## Outward shift of the neighbours, defect formation energy and maximum shift of a host atom across a set of point defects in crystals that contain calcium

For this exercise we calculated the outward shift of the neighbours, defect formation energy and maximum shift of a host atom of 8 point defects in crystals that contain calcium with PET-OMat-S, using UPET, and collected the results in the table.

```json
[
  {"crystal": "K3Ca2SbO6", "crystal structure": "Fddd", "defect": "Ca vacancy, cell of 23 atoms", "mean outward shift of neighbours (Å)": 0.18, "defect formation energy (eV)": 8.188, "max. shift of a host atom (Å)": 0.20},
  {"crystal": "Na3CaYSe4", "crystal structure": "P-43m", "defect": "Ca-on-Na antisite, cell of 36 atoms", "mean outward shift of neighbours (Å)": -0.04, "defect formation energy (eV)": -0.745, "max. shift of a host atom (Å)": 0.14},
  {"crystal": "CaZn2P2", "crystal structure": "P-3m1", "defect": "Ca-on-Zn antisite, cell of 30 atoms", "mean outward shift of neighbours (Å)": 0.17, "defect formation energy (eV)": -0.331, "max. shift of a host atom (Å)": 0.18},
  {"crystal": "CaMg2", "crystal structure": "P6_3/mmc", "defect": "Mg vacancy (12-fold site), cell of 35 atoms", "mean outward shift of neighbours (Å)": -0.02, "defect formation energy (eV)": 0.834, "max. shift of a host atom (Å)": 0.08},
  {"crystal": "CaMgO4", "crystal structure": "P2_1/c", "defect": "Ca vacancy, cell of 23 atoms", "mean outward shift of neighbours (Å)": 0.25, "defect formation energy (eV)": 7.758, "max. shift of a host atom (Å)": 0.46},
  {"crystal": "CaF2", "crystal structure": "I4/mmm", "defect": "F vacancy, +1% biaxial strain in the (001) plane, cell of 23 atoms", "mean outward shift of neighbours (Å)": 0.02, "defect formation energy (eV)": 0.861, "max. shift of a host atom (Å)": 0.02},
  {"crystal": "CsCaCl3", "crystal structure": "Cmmm", "defect": "Ca vacancy, −1.5% biaxial strain in the (110) plane, cell of 29 atoms", "mean outward shift of neighbours (Å)": 0.03, "defect formation energy (eV)": 9.606, "max. shift of a host atom (Å)": 0.22},
  {"crystal": "Ca3As2P", "crystal structure": "P-62m", "defect": "P vacancy, cell of 35 atoms", "mean outward shift of neighbours (Å)": -0.16, "defect formation energy (eV)": 1.771, "max. shift of a host atom (Å)": 0.18}
]
```

In most cases, the crystal with the larger maximum shift of a host atom also has the higher defect formation energy. Compare the Ca-on-Na antisite in Na3CaYSe4 with the F vacancy in CaF2. Although the Ca-on-Na antisite in Na3CaYSe4 has the larger maximum shift of a host atom of the two (0.14 Å against 0.02 Å), its defect formation energy of -0.745 eV is lower than the 0.861 eV of the F vacancy in CaF2. The defect formation energy ranges from -0.745 eV for the Ca-on-Na antisite in Na3CaYSe4 to 9.606 eV for the Ca vacancy in CsCaCl3.

Each defect is neutral, and its energy is taken with the pure elements as the source and sink of atoms.